The table lists the maximum shift of a host atom and density of states near the Fermi level of 10 carbon vacancies in crystals that contain nitrogen, all calculated with r2SCAN in the unnamed code.

```
crystal     crystal structure                                     defect  max. shift of a host atom (Å)  DOS within 0.4 eV of the Fermi level (states/eV per atom)
Ta2CN                    P3m1                C vacancy, cell of 35 atoms                          0.544                                                       0.45
HfTi2CN2                 Imm2                C vacancy, cell of 29 atoms                          0.139                                                       0.35
Nb2CN                    P3m1                C vacancy, cell of 35 atoms                          0.327                                                       0.51
NbWCN                    Pmm2                C vacancy, cell of 31 atoms                          0.041                                                       0.20
Hf2TiCN2               I4/mmm                C vacancy, cell of 29 atoms                          0.129                                                       0.29
Ta2W2CN3                 Cmm2                C vacancy, cell of 31 atoms                          0.063                                                       0.29
Hf2CN                    C2/m                C vacancy, cell of 31 atoms                          0.095                                                       0.23
Zr2CN                  P4/mmm                C vacancy, cell of 31 atoms                          0.093                                                       0.25
Hf2Ti4C3N3                 Cm  C vacancy (site 3 of 3), cell of 23 atoms                          0.111                                                       0.33
In2CN                    R-3m                C vacancy, cell of 27 atoms                          0.099                                                       0.29
```

Of the crystals in the table, the C vacancy in Ta2CN had the largest maximum shift of a host atom, at 0.544 Å, and the C vacancy in NbWCN the smallest, at 0.041 Å. In most cases, a higher density of states near the Fermi level went with a larger maximum shift of a host atom. One counterexample was the C vacancy in Ta2W2CN3, whose density of states near the Fermi level of 0.29 states/eV per atom was higher than that of the C vacancy in Hf2CN, at 0.23 states/eV per atom. Its maximum shift of a host atom, 0.063 Å, was nevertheless smaller than the 0.095 Å found for the C vacancy in Hf2CN.